The table lists 9 crystals of space group Immm with their shear modulus, mean nearest-neighbour distance, minimum optical phonon frequency and transverse speed of sound, calculated with SevenNet-l3i5 in SevenNet 0.13.0.

```
crystal   shear modulus (GPa)  mean nearest-neighbour distance (Å)  min. optical phonon at Γ (cm⁻¹)  transverse speed of sound (km/s)
Na2CrO2                  27.4                                 2.16                              150                              2.98
CoMo3                    42.8                                 2.65                               70                              2.09
Sn2SN2                   48.5                                 2.28                             -102                              2.93
Hf3Mo2N5                 66.4                                 2.22                              -60                              2.38
Zr2VN3                  105.8                                 2.18                              139                              3.95
RuGe3O8                 111.1                                 1.92                              138                              4.25
WSi3O8                  116.1                                 1.82                             -156                              4.41
Zr2Hf3N5                121.2                                 2.26                               86                              3.32
Zr2HfN3                 122.9                                 2.27                              121                              3.64
```

Na2CrO2 has the highest minimum optical phonon frequency (150 cm⁻¹) and WSi3O8 the lowest minimum optical phonon frequency (-156 cm⁻¹). The minimum optical phonon frequency is of no clear help in judging the mean nearest-neighbour distance for these crystals. Mean minimum optical phonon frequency: 115 cm⁻¹ for the 3 crystals that contain zirconium, 7 cm⁻¹ for all others. Imaginary phonon frequencies are recorded in the table with a negative sign. Any such entry shows that the structure is not stable in this form.